# Data set: crystals of three elements and their Fermi velocity and density of states near the Fermi level

Each row of the table is one of 11 crystals of three elements. The columns give Fermi velocity and density of states near the Fermi level, calculated with PBEsol and the program GPAW 26.7.0. The geometries used here come from an earlier relaxation with LDA.

| crystal | mean Fermi velocity (×10⁵ m/s) | DOS within 0.2 eV of the Fermi level (states/eV per atom) |
|---|---|---|
| LiFeS2 (P-3m1) | 1.4 | 0.9 |
| SnPbSb2 (R3m) | 9.4 | 0.5 |
| InIrBi (half-Heusler) | 6.9 | 0.5 |
| SiGe2Pb (P2) | 9.6 | 0.4 |
| SiGe2Sn (P2) | 10.5 | 0.4 |
| AgAuSb2 (Cmmm) | 12.2 | 0.4 |
| CdSiAs2 (P3m1) | 4.0 | 0.4 |
| GaSiGe2 (P2) | 10.7 | 0.4 |
| TaNbC2 (P4/mmm) | 8.8 | 0.3 |
| Hf2CN (P-3m1) | 5.5 | 0.3 |
| AlCuPt2 (P4/mmm) | 6.1 | 0.2 |

Now we compare the Fermi velocity with the density of states near the Fermi level. In this table, no clear relation between them can be seen.